Results for crystals that contain gallium: volume per atom and band gap

For 14 crystals that contain gallium, the volume per atom and band gap were calculated with PBEsol using the unnamed plane-wave code, and the results are given below.

| crystal | structure | volume per atom (Å³) | band gap (eV) |
|---|---|---|---|
| GaP | zinc blende | 20.1 | 1.45 |
| Ga4InP5 | R3m | 21.1 | 1.10 |
| GaIn3P4 | P3m1 | 24.1 | 0.47 |
| GaAlSb2 | P3m1 | 28.8 | 0.24 |
| GaIn | Cmmm | 21.7 | 0.00 |
| Ga2BiSb | P-4m2 | 30.1 | 0.00 |
| Mn3Ga | P6_3/mmc | 11.3 | 0.00 |
| GaP | WC type | 17.0 | 0.00 |
| MnGa4 | Im-3m | 16.7 | 0.00 |
| GaBi | zinc blende | 31.7 | 0.00 |
| Ga2In2AsN3 | R3m | 16.0 | 0.00 |
| GaIn5N6 | P3m1 | 14.8 | 0.00 |
| Ga2In5As7 | R3m | 26.6 | 0.00 |
| Ga4BiSb3 | P-43m | 29.3 | 0.00 |

The volume per atom ranges from 11.3 Å³ for Mn3Ga to 31.7 Å³ for GaBi. Across the table, knowing the band gap of a crystal says little about its volume per atom. Averaged over the 3 crystals that contain bismuth, the volume per atom is 30.4 Å³, compared with 19.8 Å³ for the rest. Compared with measurement, PBEsol usually gives smaller band gaps.